For 13 crystals that contain germanium, the density and band gap were calculated with HSE06, using the unnamed code, and are collected in the table below. Of the listed quantities, the mean atomic mass is the one that does not depend on the calculations, since the formula determines it.

```
crystal       structure  density (g/cm³)  band gap (eV)  mean atomic mass (u)
Os3Ge          P6_3/mmc            19.05            0.0                 160.8
Ru3Ge          P6_3/mmc            11.55            0.0                  94.0
RuGe              P2_13            10.26            0.6                  86.8
MnCo2Ge         Heusler             8.70            0.0                  61.4
NbNiGe           P6_3mc             8.69            0.0                  74.7
HfTi3Ge2           I4mm             7.66            0.0                  77.9
LaGe2          I4_1/amd             6.57            0.0                  94.7
ZnCu2GeTe3Se         P1             5.78            0.8                  90.9
In2Ge2O7           C2/m             5.67            3.9                  44.3
CdGeAs2           I-42d             5.49            0.5                  83.7
Si3Ge4SnC8         Fmm2             5.24            2.4                  36.8
Mg2SiGeO6          C2/m             4.75            5.7                  24.5
GeS2             rutile             3.74            0.2                  45.6
```

- There is a general trend in the table. When the mean atomic mass is higher, the density is in most cases higher as well.
- Compare ZnCu2GeTe3Se with MnCo2Ge: the mean atomic mass is higher for ZnCu2GeTe3Se (90.9 u) than for MnCo2Ge (61.4 u), while the density of ZnCu2GeTe3Se (5.78 g/cm³) is lower than that of MnCo2Ge (8.70 g/cm³). This is an exception to the tendency.
- For ZnCu2GeTe3Se the lower density follows from the space its atoms occupy. Each atom has 26.114 Å³, while in MnCo2Ge each has 11.705 Å³, and this outweighs the heavier atoms of ZnCu2GeTe3Se.
- Of the crystals in the table, Os3Ge has the highest density (19.05 g/cm³) and GeS2 has the lowest density (3.74 g/cm³).